# Minimum direct gap and electron affinity for a set of films with (11-20) faces

We calculated minimum direct gap and electron affinity for 12 films with (11-20) faces. The method was HSE06, and the program was VASP. These calculations start from structures already relaxed with PBEsol.

```json
[
  {"crystal": "Li2BrCl(11-20)", "crystal structure": "P3m1", "film": "12.0 Å", "minimum direct gap (eV)": 6.50, "electron affinity (eV)": 1.6},
  {"crystal": "ScAlN2(11-20)", "crystal structure": "P3m1", "film": "6.7 Å", "minimum direct gap (eV)": 3.26, "electron affinity (eV)": 1.8},
  {"crystal": "AlP(11-20)", "crystal structure": "wurtzite", "film": "3.9 Å", "minimum direct gap (eV)": 3.19, "electron affinity (eV)": 3.5},
  {"crystal": "SiGe(11-20)", "crystal structure": "P3m1", "film": "3.9 Å, H-capped", "minimum direct gap (eV)": 2.88, "electron affinity (eV)": 2.6},
  {"crystal": "CdHgTeS(11-20)", "crystal structure": "P3m1", "film": "4.4 Å", "minimum direct gap (eV)": 2.67, "electron affinity (eV)": 3.4},
  {"crystal": "CdPb3S4(11-20)", "crystal structure": "R-3m", "film": "8.2 Å", "minimum direct gap (eV)": 2.27, "electron affinity (eV)": 3.1},
  {"crystal": "Hg2SeS(11-20)", "crystal structure": "P3m1", "film": "6.4 Å", "minimum direct gap (eV)": 2.02, "electron affinity (eV)": 4.2},
  {"crystal": "SiGe3(11-20)", "crystal structure": "P3m1", "film": "11.9 Å, H-capped", "minimum direct gap (eV)": 1.80, "electron affinity (eV)": 3.2},
  {"crystal": "Pb2SeS(11-20)", "crystal structure": "P3m1", "film": "8.4 Å", "minimum direct gap (eV)": 1.56, "electron affinity (eV)": 3.4},
  {"crystal": "GeSn2Te2S(11-20)", "crystal structure": "P3m1", "film": "8.4 Å", "minimum direct gap (eV)": 1.15, "electron affinity (eV)": 3.9},
  {"crystal": "ScInN2(11-20)", "crystal structure": "–", "film": "8 Å, N at the surface", "minimum direct gap (eV)": 0.91, "electron affinity (eV)": 3.5},
  {"crystal": "Mg4SiGe(11-20)", "crystal structure": "R-3m", "film": "11.2 Å", "minimum direct gap (eV)": 0.62, "electron affinity (eV)": 3.6}
]
```

The largest electron affinity belongs to Hg2SeS(11-20). The smallest belongs to Li2BrCl(11-20). Sorting by the electron affinity roughly sorts the crystals by the minimum direct gap in reverse. One exception involves AlP(11-20) and SiGe3(11-20). Of the two, AlP(11-20) has the larger electron affinity, 3.5 eV to 3.2 eV. Its minimum direct gap, at 3.19 eV, is larger than the 1.80 eV of SiGe3(11-20). Averaged over the 5 crystals that contain sulfur, the electron affinity is 3.6 eV. The remaining crystals give 2.8 eV.